Minimum direct gaps calculated for crystals of four elements

Using GPAW 26.7.0, the minimum direct gaps of the 12 crystals of four elements collected in this table were computed with PBE. Before these calculations, the structures had been relaxed with r2SCAN. Unlike the other columns, the mean atomic mass comes from the formula alone, not from the calculations.

| crystal | structure | minimum direct gap (eV) | mean atomic mass (u) |
|---|---|---|---|
| SiGeN2O | P2_1 | 3.93 | 29 |
| Zr2HfTiO8 | P2 | 3.01 | 45 |
| Y2TaNbO8 | P2 | 3.83 | 48 |
| Ba3Ti2SnO9 | Amm2 | 2.76 | 51 |
| ZrHf2TiO8 | Pmm2 | 2.88 | 52 |
| Mg2Zn3HgS6 | P3m1 | 1.05 | 53 |
| KScHf2O6 | Amm2 | 3.65 | 54 |
| MgHf2ZnO6 | R3 | 4.32 | 54 |
| NbCu3Se2S2 | Cmm2 | 1.89 | 63 |
| InCdS2Cl | P2/m | 0.79 | 65 |
| CdCu2SiTe4 | I-42m | 0.40 | 97 |
| ZnPb2Te2Se | P3m1 | 0.90 | 136 |

In most cases, a higher mean atomic mass goes together with a smaller minimum direct gap. One deviation concerns MgHf2ZnO6 and Zr2HfTiO8, where the mean atomic mass is higher for MgHf2ZnO6 (54 u, compared with 45 u for Zr2HfTiO8) but the minimum direct gap of MgHf2ZnO6 (4.32 eV) is larger than that of Zr2HfTiO8 (3.01 eV). Among these crystals, MgHf2ZnO6 has the largest minimum direct gap, 4.32 eV, and CdCu2SiTe4 the smallest minimum direct gap, 0.40 eV.